The 11 crystals of space group C2/c in this table are compared by density and volume per atom. The calculations used PET-OMat-S+D3(BJ) and were run in UPET 0.3.1. Unlike the calculated properties, the mean atomic mass requires nothing beyond the formula.

| crystal | mean atomic mass (u) | density (g/cm³) | volume per atom (Å³) |
|---|---|---|---|
| SbSe2 | 93.2 | 5.7 | 27.208 |
| CsReN2F2 | 64.2 | 5.5 | 19.317 |
| SbS2 | 62.0 | 4.5 | 22.715 |
| SnCl4 | 52.1 | 3.2 | 27.346 |
| Sc2InN3 | 41.1 | 5.8 | 11.718 |
| Nb2O5 | 38.0 | 5.1 | 12.372 |
| Sc2GaN3 | 33.6 | 5.2 | 10.754 |
| CCl4 | 30.8 | 2.0 | 25.576 |
| V2O5 | 26.0 | 4.2 | 10.376 |
| NaGaSi2O6 | 24.5 | 3.8 | 10.618 |
| VPO5 | 23.1 | 3.4 | 11.369 |

With some exceptions, the crystals with larger volumes per atom are also those with higher mean atomic masses. Compare CCl4 (volume per atom 25.576 Å³, mean atomic mass 30.8 u) with Sc2InN3 (volume per atom 11.718 Å³, mean atomic mass 41.1 u). The volume per atom is larger for CCl4, but the mean atomic mass is lower, contrary to the tendency. The volume per atom hardly differs between SbSe2 and SnCl4, 27.208 Å³ against 27.346 Å³, whereas the mean atomic mass differs clearly, 93.2 u against 52.1 u. The mean volume per atom is 11.184 Å³ for the 4 crystals that contain oxygen and 20.662 Å³ for all others.